Calculations with PBE, performed in GPAW, provide the band gaps of the 12 crystals that contain oxygen tabulated below. Structural relaxation had been performed separately, with PBEsol, before the values reported here were computed. The mean atomic mass is obtained from the formula of each compound and is therefore not an outcome of the calculations.

| crystal | band gap (eV) | mean atomic mass (u) |
|---|---|---|
| HfTaPb2O6 (P4/mmm) | 0.00 | 87 |
| Hf2Pb4Sb2O13 (Imm2) | 1.47 | 78 |
| Cu2PtO2 (C2/c) | 0.00 | 71 |
| NbPbO3 (cubic perovskite) | 0.00 | 70 |
| ZrTiPb2O6 (Pmm2) | 2.30 | 65 |
| TiIrO4 (Cmmm) | 0.00 | 51 |
| FeWO4 (P2/c) | 0.00 | 51 |
| SnO2 (P6_222) | 2.01 | 50 |
| HfSiO4 (I-4m2) | 4.13 | 45 |
| Zr3TiO8 (P-4m2) | 2.35 | 37 |
| SiGe3O8 (Cmmm) | 2.25 | 31 |
| ScAl3Ga4O12 (R3) | 4.10 | 30 |

As a rule, though not without exceptions, a higher mean atomic mass is accompanied by a smaller band gap. The trend does not hold for all pairs. The mean atomic mass of Hf2Pb4Sb2O13 is higher than that of TiIrO4 (78 u against 51 u), but its band gap is larger (1.47 eV against 0.00 eV). ZrTiPb2O6 and SnO2 also depart from the tendency. The mean atomic mass of ZrTiPb2O6 is higher (65 u compared with 50 u), but its band gap is larger, at 2.30 eV against 2.01 eV for SnO2. A similar mean atomic mass does not imply a similar band gap. For FeWO4 and SnO2, the mean atomic mass is 51 u and 50 u, respectively, while the band gap is 0.00 eV and 2.01 eV. It should be kept in mind that not every crystal considered here is known to be synthesisable. Some exist only as calculated structures.